Below are density, band gap and mean nearest-neighbour distance of 12 crystals of space group P-3m1. None of the values is measured. They were computed in SIESTA 5.4.2 with PBEsol+D3(BJ). Mean atomic mass comes from the chemical formula, not from the calculations.

```
crystal    density (g/cm³)  band gap (eV)  mean atomic mass (u)  mean nearest-neighbour distance (Å)
CaMg2Bi2             5.923           0.62                 101.3                               2.9629
SrMg2Sb2             4.410           0.88                  76.0                               2.9338
LuF3                 7.102           6.74                  58.0                               2.1964
MgAl2SiO6            3.455           1.51                  20.2                               1.8034
Ba2MgO3              5.848           1.95                  57.8                               2.4986
SrMg2As2             3.984           1.28                  57.2                               2.7467
CaCd2P2              5.185           1.13                  65.4                               2.6489
In2SeS               5.372           0.58                  85.2                               2.5850
Ga2TeSe              5.496           0.25                  86.5                               2.4955
SrMg2Bi2             6.094           0.60                 110.8                               2.9991
SrCd2P2              5.555           1.02                  74.9                               2.6875
Ca2MgO3              3.541           3.93                  25.4                               2.2643
```

The mean atomic mass and the mean nearest-neighbour distance tend to rise together. Crystals with a higher mean atomic mass mostly have a larger mean nearest-neighbour distance. The trend fails for Ga2TeSe and SrMg2As2. By mean atomic mass, Ga2TeSe is ahead: 86.5 u against 57.2 u. By mean nearest-neighbour distance, the result is smaller for Ga2TeSe: 2.4955 Å against 2.7467 Å. Take SrMg2As2 2.7467 Å, SrMg2Sb2 2.9338 Å, SrMg2Bi2 2.9991 Å. Only one element differs, each a row further down the same group. The mean nearest-neighbour distance grows at every step.